# Crystals of three elements: net spin moment per atom and formation energy

We calculate the net spin moment per atom and formation energy of 11 crystals of three elements with PBE, using VASP, and collect the results in the table below. We take the mean atomic mass from the formula, not from the calculations.

```
crystal,structure,net moment per atom (μB),mean atomic mass (u),formation energy (eV/atom)
Eu3GaO,Pm-3m,4.2,108.3,-1.34
YCo2Si,P6_3/mmc,0.0,58.7,-0.59
VNiSi,P-62m,0.2,45.9,-0.55
V5CrAs4,P4/m,0.3,60.6,-0.41
Ti4Ga2Ni7,Pbam,0.0,57.1,-0.39
Cr2NiP,I-4,0.0,48.4,-0.38
FeRu2Si,Heusler,1.0,71.5,-0.35
Ta4Cr3Pt5,Amm2,0.0,154.6,-0.31
V4Fe2C,Fd-3m,0.0,46.8,-0.26
AlFe3B,Pm-3m,0.8,41.1,-0.15
ScMn3Ga7,C2,0.4,63.4,-0.09
```

Sorting by net spin moment per atom does not bring the mean atomic mass values into any clear order.